For 16 point defects in crystals that contain molybdenum, the gap between filled and empty levels and defect formation energy listed here were obtained from calculations with PBE+D3(BJ), carried out in GPAW.

```
crystal	crystal structure	defect	gap between filled and empty levels (eV)	defect formation energy (eV)
MoS2	P6_3/mmc	S vacancy, +1.5% biaxial strain in the (0001) plane, cell of 23 atoms	0.079	3.5
WMoTeSe3	P3m1	Te-on-Se antisite (site 3 of 3), cell of 24 atoms	0.536	0.6
Mo2Se3S	P3m1	Mo interstitial, cell of 25 atoms	0.000	3.0
Mo2TeSe3	Pmm2	Te vacancy, cell of 23 atoms	0.212	2.6
W2Mo2SeS7	Pm	W-on-Mo antisite (next to 6 S), cell of 24 atoms	0.805	0.2
W3MoS8	Pmm2	W vacancy (site 2 of 3), cell of 23 atoms	0.000	6.4
W3MoSeS7	P3m1	W vacancy (site 3 of 3), cell of 47 atoms	0.000	6.4
WMoSe2S2	P3m1	Se-on-W antisite, cell of 24 atoms	0.000	5.5
WMo3S8	Pmm2	S vacancy (site 4 of 4), cell of 23 atoms	0.258	3.4
WMoTe2S2	P3m1	Te vacancy (next to 3 Mo), cell of 23 atoms	0.000	2.4
Mo2SeS3	P3m1	Se interstitial, cell of 25 atoms	0.000	3.4
WMo3Se2S6	P3m1	Mo vacancy (site 2 of 3), cell of 35 atoms	0.000	5.8
WMoSeS3	P3m1	Se-on-S antisite (site 2 of 3), cell of 24 atoms	0.702	0.5
Mo4Se7S	Cm	Mo vacancy (site 3 of 4), cell of 23 atoms	0.000	5.3
W3MoSe8	Pmm2	W vacancy (site 3 of 3), cell of 23 atoms	0.000	4.9
Mo4TeSe4S3	Pm	Mo vacancy (next to 3 S, 1 Se and 2 Te), cell of 23 atoms	0.000	4.6
```

Taken as a whole, the table shows a lower defect formation energy for crystals whose gap between filled and empty levels is larger. The tendency does not hold for the S vacancy in MoS2 and the Te vacancy in WMoTe2S2. With a gap between filled and empty levels of 0.079 eV, the S vacancy in MoS2 lies above the Te vacancy in WMoTe2S2 at 0.000 eV, yet the defect formation energy of the S vacancy in MoS2 is higher, with 3.5 eV against 2.4 eV. Each defect is taken to be neutral. In computing its energy, atoms are exchanged with the pure elements.